# Band gaps of crystals that contain gallium

This entry gives band gaps for 9 crystals that contain gallium. The values come from LDA calculations in SIESTA. Geometries were not relaxed here. They were taken from a relaxation with PBEsol. The column for mean atomic mass is not computed. It is taken from the chemical formula.

| crystal | mean atomic mass (u) | band gap (eV) |
|---|---|---|
| TaGaO4 (P2/c) | 52.4 | 3.32 |
| Al4GaN5 (R3m) | 24.8 | 2.88 |
| RbGaTeSe (Fmmm) | 90.4 | 1.06 |
| NbGaCu4O8 (I-4m2) | 38.9 | 0.00 |
| Li2AlGaO4 (C2/m) | 21.8 | 4.77 |
| GaAu2Si2B (P-6m2) | 88.4 | 0.00 |
| Al2GaAs3 (P3m1) | 58.1 | 1.08 |
| BaZnGaPt (R3m) | 116.9 | 0.00 |
| Ga3Ni2Ru (P-3m1) | 71.3 | 0.00 |

Mean band gap: 2.91 eV for the 3 crystals that contain aluminium, 0.73 eV for the rest. There is a tendency here. Crystals with a larger band gap usually have a lower mean atomic mass. Compare RbGaTeSe with NbGaCu4O8. RbGaTeSe has the larger band gap (1.06 eV against 0.00 eV), but its mean atomic mass is higher (90.4 u against 38.9 u). With LDA, calculated band gaps tend to be smaller than measured.